## Calculated energy above the bulk and mean nearest-neighbour distance for sheets that contain niobium

Here are 19 sheets that contain niobium with their energy above the bulk and mean nearest-neighbour distance. The values come from PBE+D3(BJ) calculations run in VASP.

<table>
<tr><th>crystal</th><th>form</th><th>energy above the bulk (J/m²)</th><th>mean nearest-neighbour distance (Å)</th></tr>
<tr><td>NbWN2Cl2</td><td>single layer</td><td>0.571</td><td>2.18</td></tr>
<tr><td>NbSeO</td><td>single layer</td><td>0.492</td><td>2.26</td></tr>
<tr><td>NbBrN</td><td>3 layers</td><td>0.543</td><td>2.28</td></tr>
<tr><td>LuNbS6</td><td>single layer</td><td>0.497</td><td>2.31</td></tr>
<tr><td>LaNbN2Cl2</td><td>2 layers</td><td>0.292</td><td>2.32</td></tr>
<tr><td>NbWS4</td><td>3 layers</td><td>0.637</td><td>2.42</td></tr>
<tr><td>NbFeSe4</td><td>single layer</td><td>0.507</td><td>2.44</td></tr>
<tr><td>NbW3Se4S4</td><td>single layer</td><td>0.649</td><td>2.46</td></tr>
<tr><td>Nb2PdSe3S3</td><td>single layer</td><td>0.528</td><td>2.46</td></tr>
<tr><td>NbSnS4</td><td>2 layers</td><td>0.440</td><td>2.47</td></tr>
<tr><td>Nb3Cl8</td><td>single layer</td><td>0.285</td><td>2.48</td></tr>
<tr><td>NbBiSe2S2</td><td>single layer</td><td>0.407</td><td>2.52</td></tr>
<tr><td>TaNbPdSe6</td><td>single layer</td><td>0.537</td><td>2.53</td></tr>
<tr><td>ScNbSe4</td><td>2 layers</td><td>0.557</td><td>2.60</td></tr>
<tr><td>Nb3Br8</td><td>2 layers</td><td>0.336</td><td>2.62</td></tr>
<tr><td>HfNbSe4</td><td>single layer</td><td>0.538</td><td>2.62</td></tr>
<tr><td>YNbSe4</td><td>single layer</td><td>0.489</td><td>2.63</td></tr>
<tr><td>TaNbTe2Se2</td><td>2 layers</td><td>0.646</td><td>2.65</td></tr>
<tr><td>ScNbTe2Se2</td><td>2 layers</td><td>0.489</td><td>2.68</td></tr>
</table>

At the top end for energy above the bulk is NbW3Se4S4 with 0.649 J/m². At the bottom is Nb3Cl8 with 0.285 J/m². The mean nearest-neighbour distance and the energy above the bulk don't appear to be related in any obvious way here.